The shear modulus, longitudinal speed of sound, Debye temperature and elastic constant C13 given here for 11 crystals that contain indium are results of r2SCAN calculations carried out with GPAW.

```
crystal     structure  shear modulus (GPa)  longitudinal speed of sound (km/s)  elastic Debye temperature (K)  C13 (GPa)
AlInS3            R3c                 40.6                                6.00                            392         52
GaInS3            R3c                 26.2                                5.13                            293         50
Mg2InCuS4       I-42m                 22.8                                5.38                            311         58
AlInP2           P3m1                 40.9                                6.01                            389         40
AlGaInSb3        P3m1                 29.0                                4.17                            250         26
InCd2CuS4       I-42m                 21.1                                4.47                            247         59
AlInAsP          P3m1                 37.7                                5.36                            341         36
Al3In3As5P       P3m1                 36.4                                5.05                            319         36
MnIn2          P4/mmm                 33.0                                3.74                            254         40
ZnIn2S4         P-42m                 23.8                                4.31                            274         37
AlInSbAs         P3m1                 30.1                                4.44                            269         27
```

The longitudinal speed of sound mostly increases along with the Debye temperature. An exception is MnIn2: its Debye temperature is higher than that of InCd2CuS4 (254 K against 247 K), yet its longitudinal speed of sound is lower (3.74 km/s against 4.47 km/s).